Below, 15 crystals that contain germanium are listed together with their effective hole mass, mean nearest-neighbour distance and density, which were obtained from PBEsol calculations in GPAW.

| crystal | structure | hole mass (mₑ) | mean nearest-neighbour distance (Å) | density (g/cm³) |
|---|---|---|---|---|
| Mg4SiGeO8 | P3m1 | 3.5 | 1.816 | 3.570 |
| Ba2GePbF12 | C2/m | 3.3 | 2.049 | 5.491 |
| GeSnO4 | P2_1/m | 2.1 | 1.932 | 5.817 |
| HfSiGeSnO8 | Pm | 1.7 | 1.908 | 6.943 |
| ZnCd3Si2Ge2O12 | P1 | 1.7 | 1.897 | 6.899 |
| HfGe2SnO8 | Cmm2 | 1.7 | 1.934 | 7.247 |
| HfGe3O8 | P2/m | 1.5 | 1.920 | 7.085 |
| Nb4Co4Si3Ge | P-43m | 0.6 | 2.415 | 7.252 |
| HfSiGe4N8 | C2/m | 0.4 | 1.927 | 6.978 |
| HfGe5N8 | R-3m | 0.4 | 1.949 | 7.282 |
| GeSnC2 | Cm | 0.4 | 2.028 | 6.475 |
| Ge3SnSe8 | P-4 | 0.4 | 2.390 | 4.837 |
| Si7Ge | Pmm2 | 0.2 | 2.360 | 2.733 |
| Rb3Ge3I6BrCl2 | Cm | 0.1 | 2.866 | 4.233 |
| CsKGe2Cl6 | P4/mmm | 0.1 | 2.788 | 3.185 |

Where the effective hole mass is larger, the mean nearest-neighbour distance is mostly smaller. An exception is found in Ba2GePbF12 and HfGe3O8: the effective hole mass of Ba2GePbF12 is larger (3.3 mₑ against 1.5 mₑ), yet its mean nearest-neighbour distance is larger (2.049 Å against 1.920 Å). For the 6 entries that contain oxygen, the mean effective hole mass comes to 2.0 mₑ. The other entries give a mean of 0.7 mₑ.